The table lists the density, mean nearest-neighbour distance, formation energy and band gap of 16 crystals of three elements. All values were calculated with BLYP in SIESTA.

```
crystal            density (g/cm³)  mean nearest-neighbour distance (Å)  formation energy (eV/atom)  band gap (eV)
TaMn4Al8 (I4/mmm)             5.45                                2.562                       -0.25            0.0
ZrRuC (P-62m)                 8.45                                2.423                       -0.34            0.0
ZrV2H4 (I4_1/a)               5.36                                1.856                       -0.34            0.0
ZrMn4Al8 (I4/mmm)             4.55                                2.588                       -0.36            0.0
Ti3Nb2Ru5 (P2/m)              8.76                                2.698                       -0.57            0.0
LiNiP (P4/nmm)                3.72                                2.395                       -0.62            0.0
LiFeP (P4/nmm)                3.71                                2.378                       -0.64            0.0
Y2C3N6 (C2/m)                 3.33                                1.456                       -1.00            2.4
Ta5VN6 (P-6)                 12.35                                2.098                       -1.30            0.0
MgZn2O3 (P6_3mc)              4.42                                2.019                       -2.08            1.5
CaCoO2 (P4/mmm)               4.43                                2.085                       -2.09            0.0
ZrGeO4 (P-4m2)                5.42                                1.991                       -2.34            0.5
KTaO3 (R-3)                   5.50                                2.098                       -2.87            4.4
MgTi2O5 (Pmmn)                3.19                                1.883                       -3.13            3.0
LuTaO4 (P2/c)                 8.86                                1.997                       -3.53            4.2
LaTaO4 (P2/c)                 7.29                                2.031                       -3.56            3.8
```

TaMn4Al8 has the highest formation energy in the table, at -0.25 eV/atom. LaTaO4 has the lowest, at -3.56 eV/atom. Where the band gap is larger, the formation energy is mostly lower. Y2C3N6 and CaCoO2 break the tendency. With 2.4 eV, the band gap of Y2C3N6 is larger than the 0.0 eV of CaCoO2. Its formation energy, -1.00 eV/atom, is higher than the -2.09 eV/atom of CaCoO2. Of the crystals listed, 7 contain oxygen. Their formation energy averages -2.80 eV/atom, against -0.60 eV/atom for the others. Measured band gaps are usually larger than those from BLYP.